The table below lists the ionisation energy, electron affinity and minimum direct gap of 7 films with (100) faces, as calculated with LDA in PySCF. All structures were first relaxed with r2SCAN, and the calculations were then performed on them.

| crystal | crystal structure | film | ionisation energy (eV) | electron affinity (eV) | minimum direct gap (eV) |
|---|---|---|---|---|---|
| Al5As3P2(100) | I-4m2 | 4.0 Å | 5.9 | 3.792 | 2.2 |
| SnPb2Se3(100) | I4/mmm | 8.6 Å | 4.8 | 4.050 | 0.9 |
| B3Sb2As(100) | Imm2 | 3.6 Å | 5.2 | 4.269 | 1.4 |
| Pb7SeS6(100) | C2/m | 8.6 Å | 4.9 | 4.369 | 0.6 |
| ZrBN2Cl(100) | I-4m2 | 7.8 Å | 6.8 | 4.551 | 2.3 |
| Cd2SeS(100) | P4/nmm | 4.0 Å | 5.4 | 4.617 | 0.8 |
| Ag3PSe4(100) | Pmn2_1 | 11.8 Å | 5.4 | 4.666 | 1.0 |

As the ionisation energy increases, the minimum direct gap mostly increases too. Cd2SeS(100) and B3Sb2As(100) form an exception: with ionisation energy values of 5.4 eV and 5.2 eV, the minimum direct gap of Cd2SeS(100) (0.8 eV) is smaller than that of B3Sb2As(100) (1.4 eV).